Here we collect 18 films that contain cadmium and their minimum direct gap and electron affinity. Every value was calculated with LDA, using CP2K.

| crystal | crystal structure | film | minimum direct gap (eV) | electron affinity (eV) |
|---|---|---|---|---|
| MgZn2CdO4(11-20) | P3m1 | 4.9 Å | 1.6 | 4.5 |
| Zn5Cd3Hg2O10(11-20) | – | 8 Å, Hg at the surface | 1.0 | 5.4 |
| Zn5Cd3Sn2O10(11-20) | – | 8 Å, Sn at the surface | 1.4 | 4.3 |
| CdSe(110) | zinc blende | 10.8 Å | 1.2 | 4.5 |
| Cd2TeSe(11-20) | R3m | 8.9 Å | 1.3 | 4.2 |
| CdCl2(001) | Pnnm | 7.8 Å | 2.6 | 5.1 |
| CdHgSeS(11-20) | R3m | 8.4 Å | 1.0 | 4.7 |
| CdPbSeS(11-20) | R3m | 4.0 Å | 2.1 | 3.7 |
| CdSnTe2(11-20) | R-3m | 4.4 Å | 1.2 | 4.4 |
| ZnCdSe2(010) | Pmc2_1 | 14.4 Å | 1.2 | 4.4 |
| Mg2Zn5Cd3O10(11-20) | – | 8 Å, Mg at the surface | 1.1 | 4.7 |
| Cd2HgTe2Se(11-20) | P3m1 | 4.5 Å | 1.8 | 3.7 |
| ZnCdO2(11-20) | – | 8 Å, Cd at the surface | 0.7 | 5.4 |
| Cd2SeS(11-20) | P3m1 | 4.2 Å | 2.3 | 3.9 |
| Zn3Cd2Se2S3(11-20) | R3m | 7.9 Å | 2.0 | 4.1 |
| CdGeTe2(11-20) | – | 8 Å, Cd at the surface | 1.0 | 4.6 |
| CdSnAs2(11-20) | R-3m | 4.0 Å | 1.4 | 4.1 |
| ZnCdTe2(11-20) | P3m1 | 4.4 Å | 2.6 | 3.1 |

There is a rough trend that the minimum direct gap is smaller where the electron affinity is larger. The trend breaks for CdCl2(001) and Cd2TeSe(11-20). CdCl2(001) has an electron affinity of 5.1 eV and Cd2TeSe(11-20) one of 4.2 eV, yet the minimum direct gap is 2.6 eV for CdCl2(001) and 1.3 eV for Cd2TeSe(11-20), so larger for CdCl2(001). The mean minimum direct gap is 1.2 eV for the 5 crystals that contain oxygen and 1.7 eV for all other crystals in the table.